We calculate the band gaps of 17 crystals of space group C2 with WC, running GPAW 26.7.0, and collect the results in this table. We take the crystal structures from relaxations carried out with PBEsol. The mean atomic mass column needs only the formula of each crystal, not a calculation.

```
crystal,mean atomic mass (u),band gap (eV)
In5Sb2AsN2,92.1,0.00
Ga4Ag2As2Se3S,76.1,0.00
SiGe5Sn2Pb2,104.3,0.00
Ga4Ag2As2SeS3,68.3,0.00
Si3Ge5Sn2,68.5,0.47
B5Sb2AsN2,40.1,0.81
V2ZnCdO7,35.6,2.30
SiGeSn2O8,38.8,2.68
Ge3SnO8,38.7,2.79
SnC3O8,23.6,2.89
Na3LiV4O12,23.6,3.07
ZrTi2O6,31.4,3.76
HfTi2O6,41.1,3.82
Ti2GeO6,29.4,3.83
TiGe2O6,32.1,4.16
LuYSi2O7,39.3,4.76
ZrSi3O8,25.3,5.36
```

The 11 crystals that contain oxygen have a mean band gap of 3.58 eV. The others average 0.21 eV. As a rule, though not without exceptions, the mean atomic mass is lower where the band gap is larger. LuYSi2O7 breaks the pattern relative to SnC3O8. Its band gap is larger (4.76 eV against 2.89 eV), while its mean atomic mass is higher (39.3 u against 23.6 u).